Below are 10 point defects in crystals that contain germanium, each with its distance to the site's neighbours and maximum gap near the Fermi level as calculated with PBE in VASP.

```
crystal    crystal structure                      defect  mean distance to neighbours (Å)  max. gap near the Fermi level (eV)
Si5Ge                   P2/m   P-doped, cell of 24 atoms                           2.3781                                0.26
SiGe                    Pmm2  Bi-doped, cell of 32 atoms                           2.6880                                0.36
Si2GeN4                 Imma  Bi-doped, cell of 28 atoms                           2.1999                                0.50
GeSnO4                  Cmmm   N-doped, cell of 24 atoms                           2.0331                                0.69
Zn2GeSnO6                 R3  Ga-doped, cell of 40 atoms                           2.0196                                1.27
Si3GeC4                P-43m  In-doped, cell of 32 atoms                           2.1516                                1.65
HfGeO4                  Cmmm  Al-doped, cell of 24 atoms                           1.9710                                1.96
Si2GeSnO8               Cmm2  Ga-doped, cell of 24 atoms                           1.9818                                2.02
Ge3N4                 P6_3/m  Si-doped, cell of 28 atoms                           1.7602                                2.08
SiGe3O8                 P2/m                    16.7% Al                           1.9003                                2.38
```

Crystals with a larger distance to the site's neighbours mostly have a smaller maximum gap near the Fermi level. Compare Bi-doped SiGe and P-doped Si5Ge. The distance to the site's neighbours of Bi-doped SiGe is larger, 2.6880 Å against 2.3781 Å, but its maximum gap near the Fermi level is larger: 0.36 eV against 0.26 eV.